**Films that contain iodine: mean nearest-neighbour distance and surface energy**

The table lists mean nearest-neighbour distance and surface energy for 8 films that contain iodine, calculated with MACE-MPA-0+D3(BJ) in MACE 0.3.16.

```
crystal,crystal structure,film,mean nearest-neighbour distance (Å),surface energy (J/m²)
Cs2GeI6(111),Fm-3m,13.1 Å,3.0652,0.15
BiSI(010),Pnma,4.2 Å,2.7800,0.31
MgZnPI(11-20),P3m1,8.5 Å,2.4141,0.43
Cd2P3I(001),C2/c,14.7 Å,2.4761,0.74
CsICl2(10-10),R-3m,7.2 Å,2.8059,0.20
CsTlICl(110),P4mm,6.8 Å,3.1524,0.16
Cs3I2Br(100),Cmmm,6.3 Å,3.7752,0.23
PtI2(001),P2_1/c,13.4 Å,2.6164,0.62
```

Mean nearest-neighbour distance ranges from 2.4141 Å for MgZnPI(11-20) to 3.7752 Å for Cs3I2Br(100). On the whole, surface energy decreases as mean nearest-neighbour distance increases. Entries with a larger mean nearest-neighbour distance mostly show a lower surface energy. Cs3I2Br(100) and Cs2GeI6(111) deviate from this tendency. Cs3I2Br(100) has the larger mean nearest-neighbour distance of the two (3.7752 Å against 3.0652 Å), yet its surface energy is higher than that of Cs2GeI6(111) (0.23 J/m² against 0.15 J/m²).